Computed ionisation energy and mean nearest-neighbour distance for films with (001) faces

Here are the ionisation energy and mean nearest-neighbour distance of 9 films with (001) faces. None of these values is taken from experiment: each comes from my own LDA calculation in Quantum ESPRESSO.

```
crystal        crystal structure                    film  ionisation energy (eV)  mean nearest-neighbour distance (Å)
Fe3Te2S4(001)                  –  8 Å, Te at the surface                   4.695                                2.187
SrS(001)               rock salt                   8.9 Å                   4.725                                2.920
Fe3Se2S4(001)                  –  8 Å, Se at the surface                   4.987                                2.150
AgTcO4(001)               I4_1/a                  11.1 Å                   7.092                                1.837
NaF(001)               rock salt                  11.3 Å                   7.182                                2.245
LiF(001)               rock salt                   9.8 Å                   8.036                                1.937
PbS(001)               rock salt                  11.7 Å                   4.598                                2.712
SiO2(001)               P4_12_12                   8.5 Å                   8.170                                1.581
Al2O3(001)                  C2/m                   5.4 Å                   6.888                                1.739
```

I find the largest mean nearest-neighbour distance for SrS(001) (2.920 Å) and the smallest for SiO2(001) (1.581 Å). Crystals with a larger mean nearest-neighbour distance mostly have a lower ionisation energy. The tendency does not hold for NaF(001) and Fe3Se2S4(001): although the mean nearest-neighbour distance of NaF(001) (2.245 Å) is larger than that of Fe3Se2S4(001) (2.150 Å), the ionisation energy of NaF(001) (7.182 eV) is higher than that of Fe3Se2S4(001) (4.987 eV).